Crystals that contain oxygen: band gaps

Calculated values of band gaps are tabulated for 11 crystals that contain oxygen. The method is SCAN and the program VASP 6.6.1. The crystal structures had previously been relaxed with PBEsol. Unlike the other columns, the mean atomic mass comes directly from the formula.

```
crystal,structure,band gap (eV),mean atomic mass (u)
SiO2,P3_221,6.398,20
ZrSi2O6,C222,5.497,27
LaAlO3,Imma,4.346,43
PbSO3,P2_1/m,3.705,57
Mg2Al3InO8,Cm,3.636,27
Na3LiV4O12,C2,3.437,24
Hf3VO8,C2/m,0.518,60
VWO5,Amm2,0.000,45
Ba2MnFeO6,P4/mmm,0.000,48
AuMo2BiO6,Pmm2,0.000,69
NbSnPb2O6,P4/mmm,0.000,72
```

There is a general tendency for the mean atomic mass to decrease as the band gap increases. Compare LaAlO3 with Na3LiV4O12: the band gap is 4.346 eV and 3.437 eV respectively, so LaAlO3 has the larger band gap, yet its mean atomic mass is higher (43 u against 24 u). Compare PbSO3 and Mg2Al3InO8: the band gap is 3.705 eV and 3.636 eV, practically the same, but the mean atomic mass is 57 u and 27 u.